Numerical experiment: maximum atomic spin moments of crystals that contain aluminium

The following table gives the maximum atomic spin moments of 18 crystals that contain aluminium. The values are results of PBE calculations carried out in FLEUR. The mean atomic mass is fixed by the composition and is not an outcome of the calculations.

\begin{tabular}{lrrr}
\hline
crystal & structure & max. spin moment of an atom (μB) & mean atomic mass (u) \\
\hline
Al8CoNi7 & Pmmm & 0.490 & 42.9 \\
Al2Co5Pt & R-3m & 1.912 & 68.0 \\
AlFeBi2O6 & R3 & 3.898 & 59.7 \\
Pr3AlC & Pm-3m & 1.947 & 92.3 \\
PrYAl4 & F-43m & 2.088 & 56.3 \\
La2AlFeO6 & C2/m & 3.960 & 45.7 \\
Al4Co2NiPt & Amm2 & 0.805 & 59.9 \\
SrEuAl8 & Cmmm & 6.747 & 45.5 \\
Al2CoCuRu2 & Cmmm & 1.184 & 63.1 \\
CrAl3 & Cu3Au type & 2.501 & 33.2 \\
AlCo3 & P-6m2 & 1.708 & 50.9 \\
Al2CoNiRu2 & Cmmm & 0.816 & 62.3 \\
Al2Cu3Ru3 & R-3m & 1.176 & 68.5 \\
AlFe3Co4 & Im-3m & 2.821 & 53.8 \\
Al5Co3Ir2 & P-6m2 & 1.759 & 69.6 \\
GdYAl4 & F-43m & 7.126 & 59.0 \\
Al4Co2NiCuRu4 & C2/m & 0.994 & 62.7 \\
AlCoCu & P3m1 & 1.158 & 49.8 \\
\hline
\end{tabular}

As far as this table goes, the maximum atomic spin moment does not follow the mean atomic mass in any clear way. For La2AlFeO6 and SrEuAl8 the mean atomic mass is nearly equal (45.7 u, 45.5 u), while the maximum atomic spin moment differs markedly (3.960 μB, 6.747 μB). No crystal in the table exceeds GdYAl4 in maximum atomic spin moment (7.126 μB), and none falls below Al8CoNi7 (0.490 μB).